# Table of energy above the bulk, layer spacing and mean nearest-neighbour distance for sheets that contain zirconium

This table collects calculated energy above the bulk, layer spacing and mean nearest-neighbour distance for 12 sheets that contain zirconium. All values come from SevenNet-0+D3(BJ) calculations carried out in SevenNet.

| crystal | form | energy above the bulk (J/m²) | layer spacing (Å) | mean nearest-neighbour distance (Å) |
|---|---|---|---|---|
| ZrPbBr6 | 3 layers | 0.18 | 6.291 | 2.697 |
| ZrNCl | 2 layers | 0.28 | 9.235 | 2.350 |
| ZrSnSe3S | 2 layers | 0.34 | 5.885 | 2.646 |
| ZrHfSn2S8 | 2 layers | 0.36 | 5.707 | 2.559 |
| ZrSnS4 | 4 layers | 0.36 | 5.669 | 2.573 |
| ZrS2 | 2 layers | 0.43 | 5.687 | 2.567 |
| ZrHf4S10 | 2 layers | 0.44 | 5.739 | 2.540 |
| ZrHf2S6 | 4 layers | 0.44 | 5.716 | 2.541 |
| ZrHf2Se4S2 | 2 layers | 0.44 | 5.926 | 2.595 |
| Zr2PtSnS8 | 2 layers | 0.45 | 5.486 | 2.474 |
| ZrMo2O8 | 2 layers | 0.47 | 5.903 | 1.809 |
| ZrHf3Se8 | 2 layers | 0.47 | 6.021 | 2.673 |

The layer spacing and the mean nearest-neighbour distance show no clear relation in this table.